For 14 silicon vacancies, the outward shift of the neighbours, maximum shift of a host atom and defect formation energy were calculated with SevenNet-0+D3(BJ) using SevenNet 0.13.0. The results are given in the table.

| crystal | crystal structure | defect | mean outward shift of neighbours (Å) | max. shift of a host atom (Å) | defect formation energy (eV) |
|---|---|---|---|---|---|
| SiP2 | Pbam | Si vacancy (site 2 of 2), cell of 47 atoms | −0.591 | 2.11 | 0.90 |
| Lu2Si2O7 | P4_12_12 | Si vacancy, cell of 43 atoms | −0.361 | 1.74 | 12.18 |
| Si2GeSn3N8 | Imm2 | Si vacancy, cell of 27 atoms | 0.500 | 0.89 | 7.45 |
| Si3Ge3N8 | Imm2 | Si vacancy (4-fold site), cell of 27 atoms | 0.344 | 0.59 | 9.13 |
| Si3SnO8 | C2 | Si vacancy (site 1 of 2), cell of 23 atoms | −0.277 | 0.54 | 15.59 |
| MgSiO3 | R3c | Si vacancy, cell of 39 atoms | 0.086 | 0.39 | 12.52 |
| SnSiO4 | Cmmm | Si vacancy, cell of 23 atoms | 0.205 | 0.37 | 13.50 |
| TiSiO4 | Cmmm | Si vacancy, cell of 23 atoms | 0.227 | 0.36 | 13.43 |
| SiSn7 | P-43m | Si vacancy, cell of 31 atoms | −0.300 | 0.30 | 0.48 |
| Si2GeSnO8 | Cmmm | Si vacancy, cell of 23 atoms | 0.154 | 0.27 | 14.10 |
| Si2N2O | Cmc2_1 | Si vacancy, cell of 29 atoms | 0.081 | 0.22 | 12.84 |
| Si3GeO8 | Cmmm | Si vacancy (site 1 of 2), cell of 23 atoms | 0.102 | 0.17 | 15.32 |
| SiO2 | P4_2/mnm | Si vacancy, +1.2% biaxial strain in the (001) plane, cell of 23 atoms | 0.121 | 0.17 | 15.21 |
| SiC | P6_3mc | Si vacancy (site 1 of 3), cell of 47 atoms | 0.105 | 0.12 | 8.36 |

The Si vacancy in Si2GeSn3N8 has the largest outward shift of the neighbours of all entries, 0.500 Å, while the Si vacancy in SiP2 has the smallest outward shift of the neighbours, −0.591 Å. No clear relation between the outward shift of the neighbours and the maximum shift of a host atom is apparent in this table. For the 3 crystals that contain nitrogen, the mean outward shift of the neighbours is 0.308 Å. For the remaining crystals it is −0.048 Å.